## Calculated bulk modulus, Poisson's ratio and band gap of crystals of space group Cmmm that contain nitrogen

Using VASP 6.6.1 at the PBEsol level, the bulk modulus, Poisson's ratio and band gap were computed for 8 crystals of space group Cmmm that contain nitrogen, and the table below reports them.

```json
[
  {"crystal": "Hf3MoN4", "bulk modulus (GPa)": 294.3, "Poisson's ratio": 0.253, "band gap (eV)": 0.0},
  {"crystal": "Sc3GaN4", "bulk modulus (GPa)": 211.1, "Poisson's ratio": 0.235, "band gap (eV)": 0.4},
  {"crystal": "Sc4AlInN6", "bulk modulus (GPa)": 212.4, "Poisson's ratio": 0.216, "band gap (eV)": 0.3},
  {"crystal": "Ti8CN3", "bulk modulus (GPa)": 213.2, "Poisson's ratio": 0.246, "band gap (eV)": 0.0},
  {"crystal": "Sc3InN4", "bulk modulus (GPa)": 204.4, "Poisson's ratio": 0.227, "band gap (eV)": 0.7},
  {"crystal": "YAlIn2N4", "bulk modulus (GPa)": 188.3, "Poisson's ratio": 0.269, "band gap (eV)": 0.5},
  {"crystal": "ZrHf3N4", "bulk modulus (GPa)": 279.6, "Poisson's ratio": 0.255, "band gap (eV)": 0.0},
  {"crystal": "Y3InN4", "bulk modulus (GPa)": 169.0, "Poisson's ratio": 0.243, "band gap (eV)": 0.8}
]
```

As a broad tendency, the crystals with a higher bulk modulus are the ones with a smaller band gap, though not in every case. The tendency does not hold for Sc3InN4 and YAlIn2N4. Here the crystal with the higher bulk modulus is Sc3InN4 (204.4 GPa against 188.3 GPa), but the band gap of Sc3InN4 (0.7 eV) is larger than that of YAlIn2N4 (0.5 eV). A similar bulk modulus, 211.1 GPa for Sc3GaN4 and 213.2 GPa for Ti8CN3, does not lead to a similar band gap here: the values are 0.4 eV and 0.0 eV. For the 4 entries that contain indium, the bulk modulus averages 193.5 GPa, compared with 249.6 GPa for all other entries. Of the crystals in the table, Hf3MoN4 has the highest bulk modulus, at 294.3 GPa, and Y3InN4 the lowest bulk modulus, at 169.0 GPa.